Here we have 10 point defects in crystals that contain oxygen. Their distance to the site's neighbours, change in volume per atom and gap between filled and empty levels were computed with r2SCAN, using the unnamed code.

```
crystal,crystal structure,defect,mean distance to neighbours (Å),change in volume (%),gap between filled and empty levels (eV)
LuYGa2O6,Imm2,8.33% Cl,2.496,11.4,0.000
TiO2,rutile,3.12% Br,2.437,4.0,0.000
Mg3ZnO4,Cmmm,"Bi-doped, cell of 48 atoms",2.324,5.2,0.000
ZrSiO4,I4_1/amd,25% Sc,2.226,0.0,0.000
Ca2SiO4,I4/mmm,2.78% Se,2.210,4.7,4.205
Sr2GeO4,Ama2,"Y-doped, cell of 28 atoms",2.204,0.6,0.913
HfSiO4,I4_1/amd,25% V,2.124,-2.5,1.137
LiNbO3,R3c,"Ni-doped, cell of 40 atoms",2.084,0.3,0.000
ZnGa2O4,spinel,"Co-doped, cell of 28 atoms",1.934,-1.2,2.336
CrReO4,P-43m,3.12% N,1.828,-0.6,0.000
```

At one end of the distance to the site's neighbours range we find LuYGa2O6 with 8.33% Cl with 2.496 Å, and at the other end CrReO4 with 3.12% N with 1.828 Å. The distance to the site's neighbours and the change in volume per atom tend to go up together: where the distance to the site's neighbours is larger, the change in volume per atom is mostly larger as well.

The tendency does not hold for ZrSiO4 with 25% Sc compared with Y-doped Sr2GeO4. Although the distance to the site's neighbours of ZrSiO4 with 25% Sc is larger, at 2.226 Å against 2.204 Å, its change in volume per atom of 0.0 % is smaller than the 0.6 % of Y-doped Sr2GeO4. Likewise, when we compare HfSiO4 with 25% V with CrReO4 with 3.12% N, we see a larger distance to the site's neighbours for HfSiO4 with 25% V (2.124 Å vs. 1.828 Å) together with a smaller change in volume per atom (−2.5 % vs. −0.6 %).